**Table of point defects in crystals that contain tantalum with change in volume per atom, distance to the site's neighbours and maximum gap near the Fermi level**

For 7 point defects in crystals that contain tantalum I calculated the change in volume per atom, distance to the site's neighbours and maximum gap near the Fermi level with PBEsol, using GPAW 26.7.0, and collected the results in the table below.

| crystal | crystal structure | defect | change in volume (%) | mean distance to neighbours (Å) | max. gap near the Fermi level (eV) |
|---|---|---|---|---|---|
| Ta2O5 | Cmmm | 20% N, +0.8% biaxial strain in the (001) plane | 0.72 | 1.921 | 1.431 |
| Ta3VO10 | Pm | 10% F | 1.98 | 1.992 | 1.282 |
| K2TaSbO6 | P4/mmm | 8.33% N | 1.22 | 2.000 | 0.415 |
| TaBO4 | I4_1/amd | Cd-doped, cell of 36 atoms | 4.37 | 2.059 | 2.937 |
| TaNbO5 | Pm | 5% Cl | 0.72 | 2.425 | 1.933 |
| TaCu3S4 | P-43m | 6.25% As | 0.59 | 2.442 | 1.659 |
| LiTaS2 | P6_3/mmc | Na-doped, cell of 32 atoms | 1.94 | 2.634 | 0.667 |

The largest maximum gap near the Fermi level in the table belongs to Cd-doped TaBO4 (2.937 eV). The smallest belongs to K2TaSbO6 with 8.33% N (0.415 eV). For these crystals, knowing the maximum gap near the Fermi level doesn't tell you much about the distance to the site's neighbours.